## Results for crystals of space group P-6m2: Fermi velocity and density of states near the Fermi level

For 10 crystals of space group P-6m2, the Fermi velocity and density of states near the Fermi level were calculated with r2SCAN using GPAW and are given below. Prior relaxation of the structures used PBE. Mean atomic masses follow from the composition and are not outputs of the calculations.

| crystal | mean Fermi velocity (×10⁵ m/s) | DOS within 0.2 eV of the Fermi level (states/eV per atom) | mean atomic mass (u) |
|---|---|---|---|
| CaAlSi | 7.0 | 0.32 | 31.7 |
| TaPbSe2 | 5.3 | 0.42 | 136.5 |
| TaNbC2 | 6.3 | 0.42 | 74.5 |
| CoBC | 2.9 | 0.44 | 27.3 |
| AgSn3 | 10.2 | 0.45 | 116.0 |
| LiHfGa | 4.0 | 0.50 | 85.1 |
| OsBC | 5.5 | 0.64 | 71.0 |
| Co2PI | 3.2 | 0.67 | 68.9 |
| Fe3Pd | 2.7 | 1.04 | 68.5 |
| LiInAsCl | 2.3 | 1.06 | 58.0 |

A higher Fermi velocity mostly goes with a lower density of states near the Fermi level. The trend does not hold for OsBC and CoBC. Although the Fermi velocity of OsBC is higher (5.5 ×10⁵ m/s versus 2.9 ×10⁵ m/s), its density of states near the Fermi level, 0.64 states/eV per atom, is higher than that of CoBC, 0.44 states/eV per atom. The density of states near the Fermi level spans from 0.32 states/eV per atom for CaAlSi to 1.06 states/eV per atom for LiInAsCl.